## Results for point defects in crystals that contain tellurium: maximum gap near the Fermi level and outward shift of the neighbours

Each of the 16 point defects in crystals that contain tellurium in the table was calculated with rVV10 in the unnamed plane-wave code, and the table gives the resulting maximum gap near the Fermi level and outward shift of the neighbours.

| crystal | crystal structure | defect | max. gap near the Fermi level (eV) | mean outward shift of neighbours (Å) |
|---|---|---|---|---|
| WMo3Te8 | P-6m2 | W-on-Mo antisite (site 2 of 2), cell of 36 atoms | 0.71 | 0.00 |
| PbBi2Te4 | R-3m | Pb vacancy, cell of 27 atoms | 0.70 | -0.06 |
| ThTe2I2 | C2/m | Te vacancy (site 2 of 2), cell of 29 atoms | 0.66 | -1.35 |
| GeSnTeSe | Pm | Ge-on-Sn antisite (next to 2 Se and 1 Te), cell of 32 atoms | 0.56 | -0.09 |
| Ge2Sb2Te5 | P-3m1 | Sb vacancy, cell of 35 atoms | 0.52 | -0.04 |
| W3MoTeSe7 | Cm | Se vacancy (site 3 of 7), cell of 23 atoms | 0.50 | -0.09 |
| Ge4TeSe2S | Pm | Te vacancy, cell of 31 atoms | 0.45 | -0.55 |
| GeBi2Te4 | R-3m | Bi-on-Te antisite (3-fold site), cell of 28 atoms | 0.41 | -0.11 |
| WMo3Te4Se4 | P3m1 | W-on-Mo antisite (site 3 of 3), cell of 36 atoms | 0.39 | 0.00 |
| WMo3Te7Se | P3m1 | W-on-Mo antisite (site 3 of 3), cell of 36 atoms | 0.39 | 0.00 |
| WMoTe4 | C2/m | Te vacancy (site 3 of 4), cell of 23 atoms | 0.35 | -0.16 |
| GeBiSbTe4 | R3m | Bi-on-Sb antisite, cell of 28 atoms | 0.33 | 0.04 |
| Ge2As2Te5 | P-3m1 | Te-on-As antisite, cell of 36 atoms | 0.30 | 0.12 |
| AlGe2SbTe5 | P3m1 | Te vacancy (next to 3 Ge and 3 Sb), cell of 35 atoms | 0.27 | -0.04 |
| WTeSe | Cm | Te vacancy (site 2 of 4), cell of 23 atoms | 0.26 | -0.13 |
| GeBi2Sb2Te7 | P3m1 | Ge-on-Bi antisite (site 1 of 2), cell of 36 atoms | 0.23 | -0.10 |

Of all the entries, the W-on-Mo antisite in WMo3Te8 reaches the largest maximum gap near the Fermi level and the Ge-on-Bi antisite in GeBi2Sb2Te7 the smallest, with 0.71 eV and 0.23 eV respectively. Knowing the outward shift of the neighbours of a crystal in this set says little about its maximum gap near the Fermi level.